### Calculated density, effective electron mass and effective hole mass for crystals that contain zinc

The table below lists the density, effective electron mass and effective hole mass of 6 crystals that contain zinc, which I calculated with optB86b-vdW in VASP 6.6.1.

<table>
<tr><th>crystal</th><th>structure</th><th>density (g/cm³)</th><th>electron mass (mₑ)</th><th>hole mass (mₑ)</th></tr>
<tr><td>ZnTe</td><td>zinc blende</td><td>5.6</td><td>0.1</td><td>0.176</td></tr>
<tr><td>Zn2AlAgSe4</td><td>I-42m</td><td>5.1</td><td>0.1</td><td>0.273</td></tr>
<tr><td>ZnSnSe2</td><td>R3m</td><td>5.2</td><td>0.4</td><td>0.380</td></tr>
<tr><td>Zn2AlAgS4</td><td>I-42m</td><td>4.0</td><td>0.2</td><td>0.566</td></tr>
<tr><td>ZnSnS2</td><td>R3m</td><td>4.2</td><td>0.4</td><td>0.649</td></tr>
<tr><td>Ca2ZnO3</td><td>P-6m2</td><td>3.6</td><td>0.3</td><td>1.920</td></tr>
</table>

- Of all entries, ZnTe comes out with the highest density (5.6 g/cm³). The lowest density is that of Ca2ZnO3, at 3.6 g/cm³.
- Sorting by density roughly reverses the order by effective hole mass, since higher densities tend to come with smaller effective hole masses.
- An exception is ZnSnSe2: its density is higher than that of Zn2AlAgSe4 (5.2 g/cm³ against 5.1 g/cm³), yet its effective hole mass is larger (0.380 mₑ against 0.273 mₑ).